## Layer spacing, interlayer binding energy and mean nearest-neighbour distance of sheets that contain gallium

For 8 sheets that contain gallium, layer spacing, interlayer binding energy and mean nearest-neighbour distance were calculated with PET-MAD-S 1.6+D3(BJ), using UPET.

```
crystal                            form  layer spacing (Å)  binding energy of the two layers (J/m²)  mean nearest-neighbour distance (Å)
GaInTe2         turned 180°, Te over Te              9.482                                    0.152                                 2.68
GaInSeS          turned 180°, S over Se              8.738                                    0.161                                 2.49
GaS              turned 180°, S over Ga              7.748                                    0.305                                 2.33
GaSbSe2S            parallel, Se over S              9.935                                    0.214                                 2.62
GaInS2              parallel, S over Ga              7.946                                    0.300                                 2.43
GaSe      turned 180°, Se over a hollow              7.979                                    0.292                                 2.45
GaInSe2         turned 180°, Se over Ga              8.251                                    0.294                                 2.56
Ga2TeSe   turned 180°, Se over a hollow              8.199                                    0.285                                 2.50
```

The interlayer binding energy is highest for GaS, at 0.305 J/m², and lowest for GaInTe2, at 0.152 J/m². The layer spacing and the interlayer binding energy tend to move in opposite directions: a larger layer spacing mostly comes with a lower interlayer binding energy. Compare GaSbSe2S and GaInTe2: the layer spacing is larger for GaSbSe2S (9.935 Å, against 9.482 Å), but the interlayer binding energy is higher (0.214 J/m², against 0.152 J/m²).